The table lists density of states near the Fermi level, defect formation energy and outward shift of the neighbours for 8 point defects in crystals that contain lanthanum, all calculated with PBEsol in the unnamed code.

| crystal | crystal structure | defect | DOS within 0.4 eV of the Fermi level (states/eV per atom) | defect formation energy (eV) | mean outward shift of neighbours (Å) |
|---|---|---|---|---|---|
| La3Pd4 | R-3 | Pd vacancy (site 1 of 3), cell of 27 atoms | 0.6 | 1.34 | -0.01 |
| LaIr3Ge2 | P6/mmm | Ir vacancy, cell of 35 atoms | 0.4 | 1.46 | -0.01 |
| La2CdNiSb4 | P-4m2 | Ni-on-Sb antisite (site 2 of 3), cell of 32 atoms | 0.5 | 1.64 | -0.15 |
| LaTiGe2 | Cmcm | Ti vacancy, cell of 31 atoms | 0.7 | 2.16 | -0.04 |
| La2Al2I | P6_3/mmc | La-on-Al antisite, cell of 30 atoms | 0.5 | 2.57 | -0.16 |
| LaCe2O3 | P-3m1 | Ce vacancy, cell of 23 atoms | 1.4 | 2.84 | 0.10 |
| LaFeSi | P4/nmm | La vacancy, cell of 23 atoms | 0.9 | 3.26 | -0.02 |
| LaScSb | I4/mmm | Sb vacancy, cell of 29 atoms | 1.4 | 4.23 | -0.01 |

At the top of the range sits the Sb vacancy in LaScSb, with a defect formation energy of 4.23 eV. The Pd vacancy in La3Pd4 is at the bottom with 1.34 eV. Set side by side, density of states near the Fermi level and defect formation energy mostly move in the same direction, a higher density of states near the Fermi level going with a higher defect formation energy. An exception is the Pd vacancy in La3Pd4 against the Ni-on-Sb antisite in La2CdNiSb4. Its density of states near the Fermi level is higher (0.6 states/eV per atom against 0.5 states/eV per atom), yet its defect formation energy is lower (1.34 eV against 1.64 eV). The defects are neutral, and their energies are for atoms exchanged with the pure elements.